### Band gap, ionisation energy and electron affinity of films that contain tin

The table lists the band gap, ionisation energy and electron affinity of 9 films that contain tin. All values were calculated with LAK in VASP. The geometries used here were relaxed with another method, r2SCAN.

| crystal | crystal structure | film | band gap (eV) | ionisation energy (eV) | electron affinity (eV) |
|---|---|---|---|---|---|
| HfSnO4(110) | I4_1md | 9.6 Å | 3.08 | 8.243 | 5.16 |
| SnSiO4(100) | P-42_1m | 9.1 Å | 2.82 | 7.756 | 4.94 |
| Ge2SnO6(001) | C2/c | 10.6 Å | 1.92 | 7.530 | 5.61 |
| SnO2(100) | Pbcn | 9.5 Å | 1.76 | 8.328 | 6.57 |
| HfSnS4(110) | Imma | 10.3 Å | 1.61 | 6.541 | 4.93 |
| SnSe(001) | rock salt | 6.0 Å | 1.39 | 4.268 | 2.88 |
| Si2Ge3Sn(010) | Imm2 | 12.1 Å, H-capped | 1.09 | 4.303 | 3.21 |
| Ge2SnTe2Se(11-20) | P3m1 | 6.3 Å | 0.84 | 4.964 | 4.13 |
| SnPbTe2(110) | P4/mmm | 12.7 Å | 0.73 | 4.088 | 3.35 |

The band gap and the ionisation energy tend to rise together. A larger band gap mostly goes with a higher ionisation energy. Compare SnSiO4(100) and SnO2(100). SnSiO4(100) has a larger band gap, 2.82 eV against 1.76 eV. Yet its ionisation energy is lower, 7.756 eV against 8.328 eV. The band gap ranges from 0.73 eV for SnPbTe2(110) to 3.08 eV for HfSnO4(110). Mean band gap of the 4 crystals that contain oxygen: 2.40 eV. Mean band gap of the others: 1.13 eV.